The surface energy and band gap given here for 11 films with (11-20) faces are results of r2SCAN+D3(BJ)-ATM calculations carried out with the unnamed plane-wave code.

| crystal | crystal structure | film | surface energy (J/m²) | band gap (eV) |
|---|---|---|---|---|
| Sc3AlN4(11-20) | R-3m | 7.7 Å | 3.165 | 0.6 |
| Zr2AuIrSn2(11-20) | R3m | 9.0 Å | 1.983 | 0.0 |
| LiTaO3(11-20) | R3c | 10.4 Å | 1.583 | 4.0 |
| ThLuAl6(11-20) | P-6m2 | 12.6 Å | 1.557 | 0.0 |
| LaYO3(11-20) | P-3m1 | 5.6 Å | 1.479 | 2.8 |
| CuScO2(11-20) | R-3m | 8.0 Å | 1.384 | 2.5 |
| SrTa2O6(11-20) | P-31m | 7.9 Å | 1.192 | 4.7 |
| AlGaInP3(11-20) | P3m1 | 4.0 Å | 0.769 | 2.3 |
| KSrCO3F(11-20) | P-6m2 | 13.1 Å | 0.585 | 4.3 |
| RbBrO3(11-20) | R3m | 12.3 Å | 0.291 | 4.5 |
| RbSbF6(11-20) | R-3 | 3.9 Å | 0.182 | 6.7 |

The highest surface energy in the table is found for Sc3AlN4(11-20) (3.165 J/m²), the lowest for RbSbF6(11-20) (0.182 J/m²). A tendency is seen for the surface energy to be lower in crystals whose band gap is larger. This does not hold for LiTaO3(11-20) and AlGaInP3(11-20). The band gap of LiTaO3(11-20) is larger, 4.0 eV against 2.3 eV, while its surface energy is higher, 1.583 J/m² against 0.769 J/m². For the 3 crystals that contain aluminium, the surface energy averages 1.830 J/m². The remaining crystals average 1.085 J/m².